For 14 crystals that contain selenium, I calculated the band gap, density and mean nearest-neighbour distance with r2SCAN in VASP 6.6.1. The results are in the table below.

```
crystal             band gap (eV)  density (g/cm³)  mean nearest-neighbour distance (Å)
Mg4Se3S (P3m1)              3.458              3.0                                2.520
Li2AlGaTe2Se2 (P1)          2.536              4.1                                2.509
GaInCdSe4 (I-4)             1.648              5.3                                2.486
Mg2PbTe2Se (Imm2)           1.587              4.6                                2.761
AlAgSe2 (P-4m2)             1.305              5.0                                2.471
ZrSeS (Imma)                0.359              4.4                                2.613
Pd4Se3S5 (R3)               0.000              6.2                                2.276
Ga2Se3 (R-3c)               0.000              5.8                                2.531
Be4TeSe7 (F-43m)            0.000              4.1                                2.262
SnSeS (P4/mbm)              0.000              5.2                                2.508
AgAu3Se2 (R-3m)             0.000             11.6                                2.719
In8CdHgSb8Se2 (Cm)          0.000              5.7                                2.769
SnPb2SeS2 (I4/mmm)          0.000              7.0                                2.966
HfTi3Se8 (C2/m)             0.000              5.8                                2.523
```

The highest density belongs to AgAu3Se2 (11.6 g/cm³), and the lowest density to Mg4Se3S (3.0 g/cm³). Crystals with a higher density tend, on the whole, to have a smaller band gap. For GaInCdSe4 and Be4TeSe7 the tendency is reversed. The density is 5.3 g/cm³ for GaInCdSe4 and 4.1 g/cm³ for Be4TeSe7, while the band gap is 1.648 eV and 0.000 eV, so that the band gap of GaInCdSe4 is larger despite its higher density.